In VASP, with rVV10, the volume per atom, band gap and density were calculated for 13 crystals that contain lead, and the table reports the results. The column of mean atomic mass needs no calculation, since it follows from the formula.

\begin{tabular}{lrrrrr}
\hline
crystal & structure & volume per atom (Å³) & band gap (eV) & mean atomic mass (u) & density (g/cm³) \\
\hline
HgPb3O4 & P4/mmm & 17.780 & 0.0 & 111 & 10.3 \\
HfPbO3 & cubic perovskite & 14.437 & 2.3 & 87 & 10.0 \\
SnPbO3 & cubic perovskite & 14.142 & 0.9 & 75 & 8.8 \\
ZrNbPb2O6 & P4mm & 14.631 & 0.0 & 69 & 7.9 \\
ZrTiPb2O6 & P4mm & 14.128 & 2.4 & 65 & 7.6 \\
PbTiO3 & P4mm & 13.519 & 1.8 & 61 & 7.4 \\
Pb4Te2SeS & Pm & 33.453 & 0.5 & 149 & 7.4 \\
Pb2Bi2Te5 & P-3m1 & 36.856 & 0.0 & 163 & 7.4 \\
SrTi2PbO6 & P4mm & 12.568 & 1.8 & 49 & 6.4 \\
LuPbAsI2 & P-6m2 & 43.899 & 0.8 & 142 & 5.4 \\
ZnPbS2 & P-6m2 & 28.356 & 0.3 & 84 & 4.9 \\
YPbAsI2 & P-6m2 & 44.885 & 0.6 & 125 & 4.6 \\
PbH9C3Cl & P2\_1/m & 11.352 & 3.3 & 21 & 3.0 \\
\hline
\end{tabular}

Where the volume per atom is larger, the band gap is usually smaller. An exception is LuPbAsI2 against ZrNbPb2O6: LuPbAsI2 has the larger volume per atom of the two (43.899 Å³ against 14.631 Å³), yet its band gap of 0.8 eV is larger than that of ZrNbPb2O6 (0.0 eV).